Calculations with PBE+D3 in CP2K give the electron affinity, minimum direct gap and ionisation energy of the 6 sheets that contain oxygen listed in the table below. The crystal structures had been relaxed beforehand with another method, PBE+D3(BJ).

```
crystal           form  electron affinity (eV)  minimum direct gap (eV)  ionisation energy (eV)
SnO           2 layers                   3.492                     2.23                    4.51
ZnSn2O3       2 layers                   3.238                     1.56                    4.80
BiIO      single layer                   4.610                     2.08                    6.27
Hg2GeO4       2 layers                   4.494                     2.55                    6.73
CdBiClO2  single layer                   3.696                     3.19                    6.86
InClO     single layer                   5.086                     2.87                    7.73
```

Crystals with a larger minimum direct gap tend to have a higher ionisation energy as well, though the rule is not without exceptions. Compare SnO with ZnSn2O3. The minimum direct gap is 2.23 eV for SnO and 1.56 eV for ZnSn2O3, so that of SnO is larger. Even so, the ionisation energy of SnO, 4.51 eV, is lower than that of ZnSn2O3, 4.80 eV. The highest ionisation energy in the table belongs to InClO (7.73 eV), the lowest to SnO (4.51 eV).